Calculated volume per atom, density and formation energy for crystals that contain aluminium

Below, the volume per atom, density and formation energy of 14 crystals that contain aluminium are shown. These values were obtained from PBEsol calculations in VASP. The column of mean atomic mass comes from the formula, not from the calculations. Whether each of these crystals can actually be made is not shown by such calculations. Some are known only on paper.

| crystal | mean atomic mass (u) | volume per atom (Å³) | density (g/cm³) | formation energy (eV/atom) |
|---|---|---|---|---|
| Ca4Li7Al (P2/m) | 20 | 25.55 | 1.3 | -0.0534 |
| AlAgTe2 (Amm2) | 98 | 30.34 | 5.3 | -0.1984 |
| TiAlN2 (Pmmn) | 26 | 8.85 | 4.8 | -1.5891 |
| AlBiAsP (Cc) | 85 | 24.18 | 5.9 | -0.0924 |
| MnAlSi (P4/nmm) | 37 | 13.65 | 4.5 | -0.3562 |
| AlInBSb3 (Cc) | 86 | 26.52 | 5.4 | 0.1828 |
| Mo2AlC (P6_3/mmc) | 58 | 13.04 | 7.4 | -0.2197 |
| AlSbO4 (P3_121) | 35 | 15.34 | 3.8 | -1.9311 |
| AlGa (Cmcm) | 48 | 17.99 | 4.5 | 0.1200 |
| CaLiAlF6 (P-31m) | 21 | 11.92 | 2.9 | -3.2815 |
| ScZrAl (P3m1) | 54 | 20.26 | 4.5 | -0.3367 |
| CsAlMo2O8 (P-3m1) | 40 | 17.92 | 3.7 | -2.3565 |
| Nb15Al (Pm-3m) | 89 | 17.37 | 8.5 | -0.0362 |
| Al4GaSb5 (Imm2) | 79 | 29.20 | 4.5 | -0.1105 |

The density ranges from 1.3 g/cm³ for Ca4Li7Al to 8.5 g/cm³ for Nb15Al. Crystals with a higher density mostly have a higher mean atomic mass as well. This is a tendency, not a strict rule. Against this tendency, the mean atomic mass of TiAlN2 (26 u) is lower than that of CsAlMo2O8 (40 u), although TiAlN2 has a higher density (4.8 g/cm³ against 3.7 g/cm³). CsAlMo2O8 is less dense than TiAlN2, although its atoms are heavier. This is explained by the room they take up. The volume per atom is 17.92 Å³ for CsAlMo2O8, against 8.85 Å³ for TiAlN2. Since density is mean atomic mass divided by volume per atom, the larger volume accounts for the difference.